## Crystals of four elements: density of states near the Fermi level and formation energy

The values in this table are calculated density of states near the Fermi level and formation energy for 9 crystals of four elements, obtained with PBEsol as implemented in the unnamed plane-wave code.

| crystal | DOS within 0.2 eV of the Fermi level (states/eV per atom) | formation energy (eV/atom) |
|---|---|---|
| Ga2In2Sb3As (R3m) | 0.075 | -0.0756 |
| Ga2In2AsN3 (R3m) | 0.094 | -0.0847 |
| Li2InSbSe4 (I-4m2) | 0.124 | -0.7093 |
| Nb2WCN2 (Amm2) | 0.127 | -0.8870 |
| NiCuAgSn (P2_1/m) | 0.402 | -0.0320 |
| ThPt2B2C (I4/mmm) | 0.461 | -0.6807 |
| ZrWMoN3 (Imm2) | 0.493 | -0.6284 |
| Ti3WSi2Ge2 (Pmmm) | 0.572 | -0.3731 |
| Ti3NbSi2Ge2 (Pmmm) | 0.612 | -0.5101 |

At 0.612 states/eV per atom, the density of states near the Fermi level of Ti3NbSi2Ge2 is the highest in the table. The lowest is that of Ga2In2Sb3As, at 0.075 states/eV per atom. No clear connection between the formation energy and the density of states near the Fermi level appears in these data. Splitting the table gives a mean density of states near the Fermi level of 0.098 states/eV per atom for the 3 crystals that contain indium and 0.445 states/eV per atom for all others.